This table covers 15 crystals that contain niobium. For each crystal it gives the transverse speed of sound, Drude plasma energy, volume per atom and bulk modulus. The values come from calculations with PBEsol in VASP.

| crystal | transverse speed of sound (km/s) | Drude plasma energy (eV) | volume per atom (Å³) | bulk modulus (GPa) |
|---|---|---|---|---|
| NbV (P4/mmm) | 1.8 | 6.952 | 15.266 | 186 |
| TiNb2N3 (I4/mmm) | 4.8 | 8.959 | 10.128 | 324 |
| TiNb (CsCl type) | 1.1 | 7.877 | 16.697 | 146 |
| NbCo2Mo (Cmmm) | 2.9 | 6.713 | 12.983 | 253 |
| Ta2NbCN2 (P-6m2) | 4.2 | 3.970 | 10.846 | 335 |
| Ta2NbRu3 (P4/mmm) | 2.4 | 4.654 | 15.580 | 248 |
| NbPtRh2 (P4/mmm) | 3.3 | 4.859 | 14.563 | 286 |
| Nb2NiSi2 (Immm) | 4.3 | 2.682 | 13.968 | 215 |
| TaNbMo2 (P4/mmm) | 2.8 | 8.121 | 16.300 | 242 |
| MgNbPt2 (P4/mmm) | 2.7 | 5.538 | 15.600 | 178 |
| NbNi2Si2 (I4/mmm) | 3.5 | 3.606 | 12.660 | 209 |
| NbMo3 (P2/m) | 3.3 | 7.695 | 15.800 | 257 |
| TiTaNbC3 (I4mm) | 4.9 | 6.463 | 10.666 | 311 |
| TaNb2 (I4/mmm) | 2.0 | 8.342 | 17.523 | 192 |
| Ta2NbCN2 (P3m1) | 4.1 | 3.955 | 10.846 | 334 |

- As a rule, a higher bulk modulus goes with a higher transverse speed of sound in this table.
- An exception is NbPtRh2. Its bulk modulus of 286 GPa is higher than the 215 GPa of Nb2NiSi2. Its transverse speed of sound of 3.3 km/s is lower than the 4.3 km/s of Nb2NiSi2.
- The highest bulk modulus in the table belongs to Ta2NbCN2 (P-6m2), at 335 GPa. The lowest belongs to TiNb, at 146 GPa.
- 3 crystals in the table contain nitrogen. Their mean bulk modulus is 331 GPa. The mean for the others is 227 GPa.